A table of band gaps for crystals that contain cadmium

Here we look at 9 crystals that contain cadmium. Their band gaps were calculated with LAK, using VASP 6.6.1, and are given in the table. The structures we used were relaxed beforehand with a different method, PBEsol. Unlike the other columns, the mean atomic mass is taken from the formula and not from the calculations.

| crystal | mean atomic mass (u) | band gap (eV) |
|---|---|---|
| YCdSn2 (Amm2) | 109.68 | 0.00 |
| CdHg3S4 (P3m1) | 105.30 | 0.44 |
| HfCdSeO2 (P4/mmm) | 80.37 | 0.00 |
| SrAl2CdSb (P3m1) | 75.15 | 0.00 |
| CdS (rock salt) | 72.23 | 1.19 |
| CdNiO2 (R-3m) | 50.78 | 0.56 |
| Mg10CdPb (P-62m) | 46.89 | 0.00 |
| Al2CdS4 (I-4) | 42.09 | 3.94 |
| Mn4ZnCdO8 (F222) | 37.54 | 1.41 |

On average, the band gap is 1.86 eV for the 3 crystals that contain sulfur and 0.33 eV for the rest. When we compare the mean atomic mass with the band gap, we see that a higher mean atomic mass usually comes with a smaller band gap. One case that goes against this is CdHg3S4 compared with Mg10CdPb. With a mean atomic mass of 105.30 u against 46.89 u, CdHg3S4 has the higher mean atomic mass, but its band gap of 0.44 eV is larger than the 0.00 eV of Mg10CdPb.